### Crystals that contain lutetium: minimum direct gap, mean nearest-neighbour distance, formation energy and density

In this section I turn to 6 crystals that contain lutetium. Their minimum direct gap, mean nearest-neighbour distance, formation energy and density, as listed below, come from calculations with vdW-DF-cx that I carried out in SIESTA.

```
crystal	structure	minimum direct gap (eV)	mean nearest-neighbour distance (Å)	formation energy (eV/atom)	density (g/cm³)
LuScO3	I4/mcm	0.8	2.1456	-3.20	6.8
Lu2H2C	I-4m2	1.4	2.1183	-0.20	6.2
LuYO3	I4/mcm	2.0	2.1807	-3.53	7.6
LaLuO3	I4/mcm	2.3	2.2205	-3.70	8.3
LuYO3	R32	4.2	2.2052	-3.77	7.4
LuScSi2O7	C2	4.8	1.7363	-3.29	4.9
```

Looking down the table, I see that the crystals with a larger mean nearest-neighbour distance mostly show a lower formation energy. Consider LuScO3 and LuScSi2O7. The mean nearest-neighbour distance is 2.1456 Å for LuScO3 and 1.7363 Å for LuScSi2O7, so LuScO3 has the larger mean nearest-neighbour distance. Its formation energy, however, is higher: -3.20 eV/atom, as against -3.29 eV/atom. No crystal in the table exceeds Lu2H2C in formation energy (-0.20 eV/atom), and none falls below LuYO3 (R32) (-3.77 eV/atom).